For 9 crystals that contain tellurium we calculated the band gaps with r2SCANh, using VASP 6.6.1. The results are collected in the table below. The geometries were taken from earlier relaxations performed with PBEsol. The mean atomic mass given in the table is derived from the composition alone and is not a result of the calculations.

| crystal | structure | band gap (eV) | mean atomic mass (u) |
|---|---|---|---|
| Zn2Cd2TeSe2S | P3m1 | 0.85 | 84.1 |
| CdTe | wurtzite | 1.84 | 120.0 |
| ZnTe | P6_3mc | 2.53 | 96.5 |
| SrTeO3 | P2_1/m | 2.56 | 52.6 |
| MgZnTe2 | P3m1 | 2.42 | 86.2 |
| Rb2Te | antifluorite | 2.84 | 99.5 |
| LiScTeS | Pmm2 | 0.66 | 52.9 |
| Mg8Cd2TeSeS8 | Pm | 2.43 | 44.1 |
| ZnCdTe2 | P3m1 | 1.85 | 108.2 |

- Of the crystals considered, Rb2Te has the largest band gap, at 2.84 eV, whereas LiScTeS, at 0.66 eV, has the smallest.
- No clear relationship between the band gap and the mean atomic mass is apparent in this table.
- Although their band gaps are nearly equal, at 2.42 eV for MgZnTe2 and 2.43 eV for Mg8Cd2TeSeS8, the two crystals differ markedly in mean atomic mass: 86.2 u against 44.1 u.
- The 3 crystals that contain sulfur have a mean band gap of 1.31 eV, compared with 2.34 eV for the remainder.